Computed effective electron mass and minimum direct gap of crystals that contain aluminium

The effective electron mass and minimum direct gap of 11 crystals that contain aluminium were calculated with r2SCAN in GPAW 26.7.0 and are listed below. The geometries used here come from a relaxation with PBE. The mean atomic mass follows directly from the formula and was not calculated.

```
crystal     structure  electron mass (mₑ)  mean atomic mass (u)  minimum direct gap (eV)
Al2GaSb2As       P3m1                 0.1                    74                     0.47
AlGaSbAs         P3m1                 0.1                    73                     0.61
AlGaSbP            Cm                 0.2                    62                     0.85
Al4Sb2AsP          Pm                 0.4                    57                     1.08
GaAlP2          P-4m2                 0.5                    40                     2.04
AlGa4P5           I-4                 0.3                    46                     2.47
Be2AlN2Cl       P-6m2                 0.6                    18                     2.70
AlBi3O6            R3                 1.4                    75                     2.82
AlCuO2           R-3m                 0.7                    31                     2.90
AlAgO2           R-3m                 0.5                    42                     3.39
Sc3AlO6            R3                 2.5                    26                     4.97
```

Crystals with a larger effective electron mass mostly have a larger minimum direct gap as well. AlBi3O6 and AlAgO2 go against this. AlBi3O6 has the larger effective electron mass (1.4 mₑ against 0.5 mₑ), yet its minimum direct gap is smaller: 2.82 eV against 3.39 eV. Sc3AlO6 has the largest minimum direct gap in the table, 4.97 eV, and Al2GaSb2As the smallest, 0.47 eV.